Point defects in crystals that contain zinc: outward shift of the neighbours, maximum shift of a host atom, maximum atomic spin moment and gap between filled and empty levels

Each row gives one of 8 point defects in crystals that contain zinc, with the outward shift of the neighbours, maximum shift of a host atom, maximum atomic spin moment and gap between filled and empty levels calculated with r2SCAN in the unnamed code.

| crystal | crystal structure | defect | mean outward shift of neighbours (Å) | max. shift of a host atom (Å) | max. spin moment of an atom (μB) | gap between filled and empty levels (eV) |
|---|---|---|---|---|---|---|
| MgZnSiO4 | Imma | Si vacancy, cell of 27 atoms | 0.31 | 0.349 | 0.4 | 0.00 |
| MgZnSn2O6 | R3 | Sn vacancy (site 1 of 2), cell of 39 atoms | 0.22 | 0.295 | 0.6 | 0.00 |
| ZnBe5O6 | Cm | Be vacancy (site 5 of 5), cell of 35 atoms | 0.25 | 0.270 | 0.3 | 0.00 |
| ZnF2 | Pbcn | F vacancy, cell of 23 atoms | −0.08 | 0.224 | 0.1 | 0.00 |
| ZnSiO3 | R-3 | Zn-on-Si antisite, cell of 40 atoms | 0.17 | 0.217 | 0.3 | 0.51 |
| MgZnO2 | R-3m | Mg vacancy, cell of 63 atoms | 0.17 | 0.171 | 0.2 | 0.00 |
| ZnGeO3 | R-3 | Zn-on-Ge antisite, cell of 40 atoms | 0.09 | 0.134 | 0.2 | 0.38 |
| InGaZnO4 | Imma | Zn-on-In antisite, cell of 28 atoms | −0.07 | 0.076 | 0.1 | 0.00 |

At 0.349 Å, the maximum shift of a host atom of the Si vacancy in MgZnSiO4 is the largest in the table. That of the Zn-on-In antisite in InGaZnO4, at 0.076 Å, is the smallest. The maximum shift of a host atom and the maximum atomic spin moment mostly rise together across the table. The F vacancy in ZnF2 runs against this: its maximum shift of a host atom is larger than that of the Mg vacancy in MgZnO2 (0.224 Å against 0.171 Å), yet its maximum atomic spin moment is smaller (0.1 μB against 0.2 μB). For the 3 crystals that contain magnesium, the mean maximum shift of a host atom comes to 0.272 Å. For the others it comes to 0.184 Å.